### Formation energy, volume per atom and density of crystals that contain nitrogen

Take 10 crystals that contain nitrogen. Their formation energy, volume per atom and density were worked out with PET-OMat-S in UPET 0.3.1, and that is what the table shows. Keep in mind that the mean atomic mass is fixed by the formula and isn't calculated.

```
crystal           mean atomic mass (u)  formation energy (eV/atom)  volume per atom (Å³)  density (g/cm³)
Sc7InN8 (C2/m)                    33.8                      −1.681                11.711              4.8
Ti3CN (R3m)                       33.9                      −1.155                11.720              4.8
ScGaN2 (P-6m2)                    35.7                      −0.990                12.587              4.7
Sc2GaInN4 (P2/m)                  41.3                      −0.868                11.506              6.0
AlGaInN3 (P2_1)                   42.3                      −0.638                12.586              5.6
HfTiCrN3 (P3m1)                   53.4                      −1.339                10.022              8.8
Sb4N5 (I4/m)                      61.9                       0.765                15.345              6.7
TaNb2CN2 (Immm)                   67.8                      −0.840                11.215             10.0
TaNb2N3 (I4/mmm)                  68.1                      −0.941                11.058             10.2
Hf3TiN4 (R-3m)                    79.9                      −1.790                11.182             11.9
```

Hf3TiN4 comes out with the highest density in the table, 11.9 g/cm³, while ScGaN2 has the lowest, 4.7 g/cm³. Looking across the table, a higher mean atomic mass tends to come with a higher density. The tendency does not hold for every pair. ScGaN2 has the higher mean atomic mass (35.7 u against 33.8 u for Sc7InN8), yet its density of 4.7 g/cm³ is lower than that of Sc7InN8, at 4.8 g/cm³. If you split the table, the 3 crystals that contain scandium come to a mean density of 5.2 g/cm³, and the rest to 8.3 g/cm³.

Whether all of these crystals can be made is not something this kind of calculation shows, and some of them exist only on paper.